**Table of densities for crystals that contain iron**

Calculations with MACE-MPA-0 in MACE gave the densities shown below for 10 crystals that contain iron. The column for mean atomic mass follows directly from each formula and involves no calculation of the crystal.

```
crystal,structure,mean atomic mass (u),density (g/cm³)
AlFe2B2,Cmmm,32,6.16
HfMnFe4O8,F-43m,42,5.73
FeI3O9,P6_3,45,4.47
MnFe,R-3m,55,8.63
Mn2Fe3,C2/m,55,8.35
FeCo3Ni3Pt,Pmm2,75,10.58
LaFe2Ge2,I4/mmm,79,7.42
Ga4Fe2WMoGe4,I-42m,80,8.51
FeCoPd2,Pmmm,82,9.88
FeRu2Sn,Heusler,94,10.29
```

Sorting by mean atomic mass shows a tendency: a higher mean atomic mass is usually paired with a higher density. LaFe2Ge2 departs from the tendency relative to MnFe: a higher mean atomic mass (79 u against 55 u) with a lower density (7.42 g/cm³ against 8.63 g/cm³). Although the atoms of LaFe2Ge2 are heavier than those of MnFe, LaFe2Ge2 has the lower density. Its volume per atom is 17.73 Å³, against 10.66 Å³ for MnFe. Since density is mean atomic mass divided by volume per atom, this volume difference accounts for the result. Likewise, FeI3O9 and AlFe2B2 do not follow the tendency: although the mean atomic mass of FeI3O9 (45 u) is higher than that of AlFe2B2 (32 u), the density of FeI3O9 (4.47 g/cm³) is lower than that of AlFe2B2 (6.16 g/cm³). The heavier atoms of FeI3O9 would raise its density. Its volume per atom of 16.58 Å³, against 8.65 Å³ for AlFe2B2, lowers it by more. Density being mean atomic mass divided by volume per atom, FeI3O9 ends up the less dense crystal.